Minimum direct gap, electron affinity and ionisation energy for a set of films with (110) faces

All values in the table below are results of calculations with revTPSS in VASP. They give the minimum direct gap, electron affinity and ionisation energy of 10 films with (110) faces. The geometries on which these values rest were obtained by relaxation with r2SCAN.

```
crystal       crystal structure    film  minimum direct gap (eV)  electron affinity (eV)  ionisation energy (eV)
TiSnS4(110)                Imma  10.0 Å                      1.0                    5.31                     6.3
NaNO2(110)                 Imm2   6.1 Å                      3.0                    2.79                     5.8
Li2SiO3(110)             Cmc2_1  14.0 Å                      4.6                    1.19                     5.7
LiSi2N3(110)             Cmc2_1   9.2 Å                      4.0                    1.66                     5.4
AgInTe2(110)              I-42d   9.1 Å                      1.2                    4.00                     5.2
CdGeAs2(110)              I-42d   6.3 Å                      0.6                    4.64                     5.2
InAs(110)           zinc blende   4.3 Å                      1.7                    3.48                     5.1
MgTe2(110)                 Pa-3  12.4 Å                      1.1                    3.78                     4.9
SrMgSe2(110)             P4/mmm  14.8 Å                      1.3                    3.19                     4.5
YScInN3(110)               I4mm   9.4 Å                      0.9                    2.67                     3.6
```

Crystals with a larger electron affinity tend to have a smaller minimum direct gap. Of AgInTe2(110) and YScInN3(110), it is AgInTe2(110) that has the larger electron affinity (4.00 eV, against 2.67 eV for YScInN3(110)). Its minimum direct gap, however, is larger: 1.2 eV against 0.9 eV.